Band gap, ionisation energy and electron affinity of films that contain rubidium from calculation

Calculations with HSE06@PBE in GPAW provided the band gap, ionisation energy and electron affinity of the 9 films that contain rubidium listed here. Structural relaxation was done separately, with PBEsol, before these calculations.

```
crystal	crystal structure	film	band gap (eV)	ionisation energy (eV)	electron affinity (eV)
RbK2Cl3(110)	I4/mmm	6.3 Å	6.103	7.14	1.04
RbCl(001)	rock salt	9.8 Å	6.050	7.06	1.01
Cs2RbI3(110)	I4/mmm	3.8 Å	4.718	6.05	1.33
Cs2RbKS6(010)	Cm	7.6 Å	2.752	5.03	2.28
Rb4HCl3(110)	P4/mmm	12.9 Å	3.870	4.66	0.79
RbLiS(100)	P4/nmm	6.5 Å	2.929	4.65	1.72
Rb2Se3(110)	Cmc2_1	18.7 Å	1.596	4.53	2.93
RbH(110)	rock salt	16.8 Å	3.117	3.89	0.77
Rb4PdPtC4(010)	C2/m	8.0 Å	1.617	3.35	1.73
```

Crystals with a higher ionisation energy mostly have a larger band gap as well. Cs2RbKS6(010) does not follow this tendency: its ionisation energy is higher than that of RbH(110) (5.03 eV compared with 3.89 eV), yet its band gap is smaller (2.752 eV compared with 3.117 eV). The band gap ranges from 1.596 eV for Rb2Se3(110) to 6.103 eV for RbK2Cl3(110). Of the crystals in the table, 3 contain chlorine. Their mean band gap is 5.341 eV, while the others average 2.788 eV.